Density, minimum direct gap and lattice parameter a across a set of crystals with the rock-salt structure

Each row of the table is one of 8 crystals with the rock-salt structure, and the columns give the density, minimum direct gap and lattice parameter a. These values were obtained by calculation with N12 in VASP.

| crystal | density (g/cm³) | minimum direct gap (eV) | a (Å) |
|---|---|---|---|
| SrO | 5.11 | 3.470 | 5.127 |
| PbTe | 8.14 | 0.767 | 6.488 |
| GaN | 7.54 | 2.879 | 4.194 |
| BeO | 3.58 | 9.112 | 3.595 |
| PbSe | 8.20 | 0.392 | 6.144 |
| BaO | 6.12 | 2.154 | 5.500 |
| AlN | 4.24 | 5.982 | 4.004 |
| CaO | 3.46 | 4.024 | 4.756 |

The highest density belongs to PbSe (8.20 g/cm³), the lowest to CaO (3.46 g/cm³). There is a tendency here, though not a strict law. A larger minimum direct gap generally goes with a lower density. Not every pair follows this rule. GaN has a larger minimum direct gap than BaO (2.879 eV against 2.154 eV), yet its density is higher: 7.54 g/cm³ against 6.12 g/cm³. In CaO 3.46 g/cm³, SrO 5.11 g/cm³, BaO 6.12 g/cm³, a single element is replaced by the next one down its group each time, and the density goes up with each replacement.